# Density and volume per atom across crystals of space group C2/m

For 11 crystals of space group C2/m, we calculated the density and volume per atom. The calculations used SevenNet-0 and were carried out in SevenNet. The mean atomic mass is not a computed result. It follows directly from each formula.

\begin{tabular}{lrrr}
\hline
crystal & density (g/cm³) & mean atomic mass (u) & volume per atom (Å³) \\
\hline
Cu3Au4PdSn4 & 11.3 & 129.98 & 19.09 \\
Ni2Rh3Ru & 11.1 & 87.86 & 13.18 \\
Hf2Ti3N5 & 9.0 & 57.06 & 10.54 \\
Fe2Co2Ni & 8.6 & 57.65 & 11.14 \\
Pb4Te2SeS & 7.8 & 149.38 & 31.95 \\
ZrNbN2 & 7.6 & 53.04 & 11.60 \\
Ca2TaN3 & 6.4 & 50.52 & 13.05 \\
AlGaIn2Cd2O8 & 6.2 & 48.51 & 12.89 \\
NbP2 & 5.3 & 51.62 & 16.28 \\
Sc5GaN6 & 4.7 & 31.55 & 11.18 \\
Na2Cu4S3 & 4.4 & 44.04 & 16.69 \\
\hline
\end{tabular}

Cu3Au4PdSn4 has the highest density in the table. The lowest belongs to Na2Cu4S3. There is a clear tendency here. The density is usually higher when the mean atomic mass is higher. Pb4Te2SeS and Ni2Rh3Ru break the pattern. The mean atomic mass of Pb4Te2SeS, 149.38 u, is higher than the 87.86 u of Ni2Rh3Ru. Even so, its density is lower: 7.8 g/cm³ against 11.1 g/cm³. One might expect Pb4Te2SeS to be denser, since its atoms weigh more. It is not. Its atoms occupy 31.95 Å³ each, compared with 13.18 Å³ in Ni2Rh3Ru. That larger volume is the whole explanation.